## Calculated formation energy and band gap of crystals of space group I-4

Listed below are the formation energy and band gap of 19 crystals of space group I-4. The numbers come from calculations with PBEsol as the method and GPAW 26.7.0 as the code. Mean atomic masses were worked out from the formulas and do not depend on the method of calculation. Band gaps calculated with PBEsol are usually smaller than measured ones.

| crystal | mean atomic mass (u) | formation energy (eV/atom) | band gap (eV) |
|---|---|---|---|
| Si9C | 26 | 0.0546 | 0.7 |
| Si9Ge | 33 | 0.0046 | 0.5 |
| ScNbGe2O8 | 34 | −2.4061 | 2.9 |
| LaYScAlO6 | 40 | −3.4398 | 3.5 |
| ZrHfSn2O8 | 53 | −2.5916 | 3.1 |
| MgCd4O5 | 55 | −1.3237 | 0.2 |
| BiAsO4 | 58 | −1.1408 | 3.3 |
| ScCdSbS4 | 58 | −0.7212 | 0.9 |
| TaWSi2C4 | 59 | 0.3188 | 0.0 |
| MgCdSi2As4 | 62 | −0.1919 | 1.1 |
| Cd2SiSnP4 | 62 | −0.1527 | 1.2 |
| SrZrHfPbO6 | 66 | −2.9703 | 3.3 |
| BaZrHfPbO6 | 71 | −2.9653 | 3.3 |
| ZnHgSnS4 | 73 | −0.4471 | 1.2 |
| ZrHfTiSiSe8 | 81 | −0.8694 | 0.2 |
| LiIn2AgSe4 | 83 | −0.6054 | 0.8 |
| GaIn2SbAs4 | 90 | −0.0039 | 0.0 |
| LiGa2AgTe4 | 96 | −0.4087 | 1.0 |
| In2HgSe4 | 107 | −0.4495 | 0.5 |

Averaged over the 7 crystals that contain oxygen, the band gap is 2.8 eV, and over the remaining ones it is 0.7 eV. As a rule, where the formation energy is higher, the band gap is smaller. Compare Cd2SiSnP4 with MgCd4O5: although Cd2SiSnP4 has the higher formation energy, −0.1527 eV/atom as opposed to −1.3237 eV/atom, its band gap (1.2 eV) is larger than that of MgCd4O5 (0.2 eV).